For 10 crystals of space group Pnma, the volume per atom, band gap on the k-point mesh and maximum atomic spin moment were calculated with PBE+U, using VASP. The results are given in the following table. Gaps under 0.1 eV are given as zero.

| crystal | volume per atom (Å³) | gap on the k-point mesh (eV) | max. spin moment of an atom (μB) |
|---|---|---|---|
| NaNiF3 | 11.8 | 5.6 | 1.8 |
| LiFeAsO4 | 11.7 | 2.2 | 3.8 |
| Mg2CoO3F | 12.3 | 1.7 | 3.0 |
| GaCdCoO4 | 10.2 | 1.6 | 0.0 |
| CaMnCoO4 | 10.8 | 0.6 | 3.8 |
| KCoAg2O3 | 18.6 | 0.5 | 2.9 |
| TlFeCoO4 | 12.4 | 0.2 | 4.3 |
| Eu2AlGe3 | 25.1 | 0.0 | 6.7 |
| CoNiCuO4 | 10.6 | 0.0 | 2.8 |
| EuSc2PtSi3 | 19.0 | 0.0 | 6.7 |

The mean maximum atomic spin moment is 2.9 μB among the 7 crystals that contain oxygen and 5.1 μB among the remainder. In general, the maximum atomic spin moment is larger where the volume per atom is larger. Against the tendency, KCoAg2O3 shows a larger volume per atom than LiFeAsO4 (18.6 Å³ against 11.7 Å³) together with a smaller maximum atomic spin moment (2.9 μB against 3.8 μB).